## Table of work function and density of states near the Fermi level for films with (001) faces that contain nickel

Below you'll find 6 films with (001) faces that contain nickel with their work function and density of states near the Fermi level. These are calculated values. The method was PBEsol, run in SIESTA 5.4.2. The structures were not relaxed with the method used here. That step was done with r2SCAN.

| crystal | crystal structure | film | work function (eV) | DOS within 0.2 eV of the Fermi level (states/eV per atom) |
|---|---|---|---|---|
| In2Ni3Bi2(001) | C2/m | 10.2 Å | 3.768 | 0.498 |
| TaNi3(001) | Pmmn | 4.5 Å | 4.192 | 0.804 |
| CoNiB2(001) | P2_1/m | 16.0 Å | 4.331 | 0.490 |
| NiRuMo(001) | C2/m | 18.0 Å | 4.569 | 1.095 |
| NiSi(001) | P2_13 | 6.7 Å | 4.604 | 0.374 |
| Ni3Se4(001) | C2/m | 15.8 Å | 5.238 | 0.689 |

NiRuMo(001) comes out with the highest density of states near the Fermi level, 1.095 states/eV per atom. At the other end is NiSi(001), with 0.374 states/eV per atom. In this set, the density of states near the Fermi level doesn't follow the work function in any clear direction. With 4.569 eV and 4.604 eV, NiRuMo(001) and NiSi(001) are close in work function. In density of states near the Fermi level they are not, at 1.095 states/eV per atom against 0.374 states/eV per atom.